This table lists the minimum direct gaps of 17 crystals that contain indium, calculated with LDA in SIESTA. Before these calculations, all structures had been relaxed with PBE+D3(BJ). No calculation is needed for the mean atomic mass, since the formula fixes it.

```
crystal       structure  minimum direct gap (eV)  mean atomic mass (u)
Ga3In3Te2Se4         Cm                     0.20                 93.73
InAlN2            P-6m2                     0.33                 42.45
In2Cd2O5          P-3m1                     0.54                 59.38
Ga7InS8            P3m1                     1.20                 53.71
GaInSe2              Cm                     0.30                 85.62
In4Se3S            P3m1                     0.22                 91.03
InS            P6_3/mmc                     0.61                 73.44
In2SeS            P-6m2                     0.36                 85.17
In6TeSe2S3           Cm                     0.21                 89.22
AlGaIn2Se3S        P3m1                     0.49                 74.41
In2SeS               Cm                     0.34                 85.17
MgIn2SiO6         P-6m2                     0.65                 37.80
Ga5InTe5Se           Cm                     0.47                 98.37
TaInCl8              P2                     2.45                 57.94
KYTaInO6           P4mm                     2.54                 51.98
GaInSeS            P3m1                     0.52                 73.89
Al2InB3N6          Amm2                     1.85                 23.77
```

The minimum direct gap ranges from 0.20 eV for Ga3In3Te2Se4 up to 2.54 eV for KYTaInO6. The minimum direct gap and the mean atomic mass mostly move in opposite directions, so a larger minimum direct gap usually means a lower mean atomic mass. Not every pair fits. The minimum direct gap of InS is larger than that of InAlN2 (0.61 eV against 0.33 eV), and still the mean atomic mass of InS is higher (73.44 u against 42.45 u). For the 9 crystals that contain selenium, the mean minimum direct gap comes to 0.35 eV. The remaining crystals average 1.27 eV.

Whether every one of these crystals can be made is not something these calculations show. A few exist only on paper.